Listed here are 10 crystals that contain carbon with their band gaps. The values come from calculations with G0W0@PBEsol, run in VASP 6.6.1. The crystal structures had been relaxed with r2SCAN before these calculations. Unlike the other columns, the mean atomic mass requires no calculation beyond the formula.

```
crystal            mean atomic mass (u)  band gap (eV)
TaC (WC type)                        96           0.00
TiC (WC type)                        30           0.00
ZrSiC2 (P6_3mc)                      36           1.13
GeC (zinc blende)                    42           2.32
GeC (P3m1)                           42           2.59
LiC (Immm)                            9           5.45
CaCdC2O6 (R-3)                       27           5.93
CaZnC2O6 (R-3)                       23           6.84
CaMgC2O6 (R-3)                       18           8.34
CO2 (P3_121)                         15           9.08
```

The 4 crystals that contain oxygen have a mean band gap of 7.55 eV. The others average 1.92 eV. Crystals with a higher mean atomic mass tend to have a smaller band gap. GeC (zinc blende) runs against this tendency: its mean atomic mass of 42 u is higher than that of TiC (30 u), yet its band gap, 2.32 eV, is larger than the 0.00 eV of TiC. Another exception is formed by CaZnC2O6 and LiC, since CaZnC2O6 combines the higher mean atomic mass (23 u, versus 9 u for LiC) with a band gap that is larger (6.84 eV, versus 5.45 eV).